**Crystals with the fluorite structure, calculated volumes per atom**

For 15 crystals with the fluorite structure, volumes per atom were calculated with PET-MAD-S 1.6 using UPET 0.3.1. The results are listed below. Mean atomic mass is taken from the formula and is not an output of the calculations.

| crystal | volume per atom (Å³) | mean atomic mass (u) |
|---|---|---|
| TaAl2 | 20.05 | 78 |
| ZrO2 | 10.94 | 41 |
| NiCu2 | 13.23 | 62 |
| CaSi2 | 23.89 | 32 |
| CdF2 | 13.00 | 50 |
| ZrBr2 | 24.98 | 84 |
| GePb2 | 30.69 | 162 |
| TiO2 | 9.21 | 27 |
| HfO2 | 10.75 | 70 |
| HfSi2 | 20.47 | 78 |
| LaI2 | 39.59 | 131 |
| ZrH2 | 9.43 | 31 |
| LaN2 | 15.92 | 56 |
| ZrSe2 | 23.81 | 83 |
| HfH2 | 8.68 | 60 |

The table shows a tendency for mean atomic mass to be higher where volume per atom is larger. CaSi2 and HfO2 run against this tendency. CaSi2 has the larger volume per atom, 23.89 Å³ against 10.75 Å³, yet its mean atomic mass is lower: 32 u against 70 u. Of all entries, LaI2 shows the largest volume per atom and HfH2 the smallest: 39.59 Å³ against 8.68 Å³.